**Computed density of states near the Fermi level and work function of films with (110) faces**

The table below holds calculated values of density of states near the Fermi level and work function for 15 films with (110) faces. All of them come from PBEsol runs in VASP 6.6.1.

```
crystal       crystal structure                    film  DOS within 0.2 eV of the Fermi level (states/eV per atom)  work function (eV)
RuOsB4(110)                Pmm2                   7.3 Å                                                       0.30                 5.5
VZn2Au(110)              P4/mmm                   3.9 Å                                                       0.68                 4.5
HfTaC2(110)              P4/mmm                   6.8 Å                                                       0.27                 3.4
AuSn(110)             CsCl type                   7.4 Å                                                       0.46                 4.5
La2Co3(110)                Cmce                   8.5 Å                                                       1.02                 3.1
VAu4(110)                  I4/m                   4.5 Å                                                       0.88                 5.0
Hf2CN(110)               P4/mmm                   4.5 Å                                                       0.26                 2.6
LaSb(110)             rock salt                   6.8 Å                                                       0.56                 3.5
WSi2(110)                I4/mmm                  11.4 Å                                                       0.47                 4.4
PdAsSe(110)                   –  9 Å, Se at the surface                                                       0.44                 5.1
MnRh(110)             CsCl type                  12.7 Å                                                       0.97                 4.6
HfTiSi2(110)             Pmc2_1                   9.0 Å                                                       0.74                 3.4
ZrTiCN(110)              P4/mmm                  11.2 Å                                                       0.36                 3.2
ZrAlC2(110)              P4/mmm                   9.1 Å                                                       0.61                 4.2
TaC(110)            zinc blende                  15.3 Å                                                       0.36                 4.1
```

The work function peaks at 5.5 eV for RuOsB4(110) and bottoms out at 2.6 eV for Hf2CN(110). The table reveals no clear link between the density of states near the Fermi level and the work function. Of the crystals, 3 contain hafnium. Their mean work function is 3.1 eV, compared with 4.3 eV for the rest.